# Table of work function and surface energy for films with (110) faces

For 10 films with (110) faces, the work function and surface energy were calculated with r2SCAN using VASP 6.6.1, and the results are collected below.

```
crystal       crystal structure    film  work function (eV)  surface energy (J/m²)
In2Au(110)         antifluorite   4.6 Å                4.22                  0.641
Cs2WCl6(110)              Fm-3m   7.2 Å                4.19                  0.131
TaP(110)                 I4_1md   4.7 Å                4.61                  2.124
NbAlRu2(110)            Heusler   4.3 Å                4.61                  2.637
MoAs2(110)                 C2/m   6.1 Å                4.80                  1.118
CuPt2W(110)              P4/mmm   5.9 Å                4.98                  2.522
SrCd(110)             CsCl type   8.4 Å                2.83                  0.588
PdSn4(110)                 Ccce   8.6 Å                4.29                  0.522
In2Ge(110)         antifluorite   4.8 Å                4.35                  0.512
AlRu(110)             CsCl type  12.6 Å                4.77                  2.477
```

- In general, where the surface energy is higher, the work function is larger too, with some exceptions.
- NbAlRu2(110) does not fit this tendency. Its surface energy is higher than that of MoAs2(110) (2.637 J/m² against 1.118 J/m²), yet its work function is smaller (4.61 eV against 4.80 eV).
- Of all the crystals listed, NbAlRu2(110) comes out with the highest surface energy (2.637 J/m²), while Cs2WCl6(110) has the lowest (0.131 J/m²).